### Calculated change in volume per atom and distance to the site's neighbours of point defects in crystals that contain palladium

We report here the change in volume per atom and distance to the site's neighbours of 19 point defects in crystals that contain palladium. Each value comes from a PET-OMat-S calculation run in UPET 0.3.1.

| crystal | crystal structure | defect | change in volume (%) | mean distance to neighbours (Å) |
|---|---|---|---|---|
| ZrPdAs | P-62m | Hf-doped, cell of 27 atoms | -0.187 | 2.956 |
| AuPd | R-3m | 12.5% Pt, +1% biaxial strain in the (0001) plane | -0.562 | 2.836 |
| MgAuPd6 | P4/mmm | Ni-doped, cell of 32 atoms | -0.716 | 2.787 |
| SrPd2As2 | P4/mmm | 8.33% In | 2.532 | 2.757 |
| Pd | fcc | 6.25% Cu | -1.334 | 2.754 |
| NiPd | R-3m | 25% In | 3.897 | 2.691 |
| CoNiPd | P3m1 | 11.1% Ag | 2.019 | 2.676 |
| MnPd | CsCl type | Fe-doped, cell of 32 atoms | -0.434 | 2.672 |
| PdPtSi2 | P2_1/m | 6.25% Ge, −3% biaxial strain in the (010) plane | 0.478 | 2.657 |
| FePd | R-3m | 25% Ni | -4.520 | 2.657 |
| Fe4PdPt3 | Cmmm | 16.7% Ni | -2.295 | 2.644 |
| Cu3Pd | P4/mmm | 25% Au, −2% biaxial strain in the (001) plane | 0.835 | 2.629 |
| Ni5Pd3 | Pm | 8.33% Co | -1.216 | 2.626 |
| Pd8PI | P-4 | Te-doped, cell of 40 atoms | 1.956 | 2.586 |
| Al2Pd | antifluorite | 25% Pt | 0.004 | 2.566 |
| CoPdIr2Si8 | Cmmm | Pt-doped, cell of 24 atoms | 0.396 | 2.512 |
| PdPt3TeS3 | Pm | 8.33% Fe | -0.908 | 2.478 |
| PdPtS2 | Pmmm | 8.33% P | 0.079 | 2.296 |
| CoPdO2 | R-3m | Al-doped, cell of 28 atoms | 0.144 | 1.900 |

Of all entries, FePd with 25% Ni shows the smallest change in volume per atom, -4.520 %, and NiPd with 25% In the largest, 3.897 %. No clear connection between the change in volume per atom and the distance to the site's neighbours can be seen in these data. If the table is split into the 3 crystals that contain nickel and the remainder, the mean change in volume per atom is 1.567 % in the first group and -0.283 % in the second.